All values in the following table come from PBEsol calculations in GPAW and give the surface energy and ionisation energy of 9 films with (100) faces.

```
crystal	crystal structure	film	surface energy (J/m²)	ionisation energy (eV)
KAg2SbTe4(100)	I-42m	14.6 Å	0.1	4.1
AlGa2Sb3(100)	Imm2	8.7 Å	0.6	4.7
In3AsP2(100)	I-4m2	8.4 Å	0.6	5.1
Ga5SbAs4(100)	Imm2	4.1 Å	0.5	5.2
AgAuS(100)	Cmcm	6.7 Å	0.4	5.2
MgHg2SeS2(100)	I-4m2	4.2 Å	0.3	5.6
SrTiO3(100)	I4/mcm	8.2 Å	1.1	6.2
Zn2CdO3(100)	Cmc2_1	10.1 Å	1.0	6.4
Mg3H2Cl4(100)	I4/mmm	7.3 Å	0.1	7.4
```

In this table the surface energy and the ionisation energy show no clear relation to each other.